How aluminium-doped crystals that contain nitrogen compare in substitution energy, change in volume per atom and distance to the site's neighbours

For 7 aluminium-doped crystals that contain nitrogen, the substitution energy, change in volume per atom and distance to the site's neighbours were calculated with SevenNet-l3i5 in SevenNet 0.13.0, and the table gathers the results.

| crystal | crystal structure | defect | substitution energy (eV) | change in volume (%) | mean distance to neighbours (Å) |
|---|---|---|---|---|---|
| Si2GeN4 | I-42d | Al-doped, cell of 28 atoms | 0.7 | 1.614 | 1.87 |
| SiGe5N8 | Pm | Al-doped, cell of 28 atoms | −1.4 | 0.814 | 1.87 |
| ZrSi2Ge2SnN8 | Pm | Al-doped, cell of 42 atoms | −1.7 | 0.201 | 1.90 |
| ZnSiN2 | P3m1 | Al-doped, +1.2% biaxial strain in the (0001) plane, cell of 36 atoms | −0.6 | 0.135 | 1.82 |
| HfGeSn2N4 | Cm | Al-doped, cell of 32 atoms | −2.6 | −0.390 | 1.91 |
| YGa2N3 | P3m1 | Al-doped, cell of 24 atoms | −1.6 | −0.713 | 1.97 |
| Ge3Sn3N8 | R-3m | Al-doped, cell of 28 atoms | −3.0 | −3.551 | 2.06 |

Al-doped Ge3Sn3N8 has the lowest substitution energy in the set, −3.0 eV, while that of Al-doped Si2GeN4 is the highest, at 0.7 eV. Crystals with a higher substitution energy tend to have a smaller distance to the site's neighbours. Al-doped Si2GeN4 and Al-doped ZnSiN2 do not fit the pattern. The substitution energy of Al-doped Si2GeN4, 0.7 eV, is higher than that of Al-doped ZnSiN2, −0.6 eV, but its distance to the site's neighbours is larger: 1.87 Å versus 1.82 Å. Averaged over the 3 crystals that contain tin, the substitution energy comes to −2.4 eV. For the others it is −0.7 eV. These are neutral defects. Their energies are calculated for atoms exchanged with the pure elements.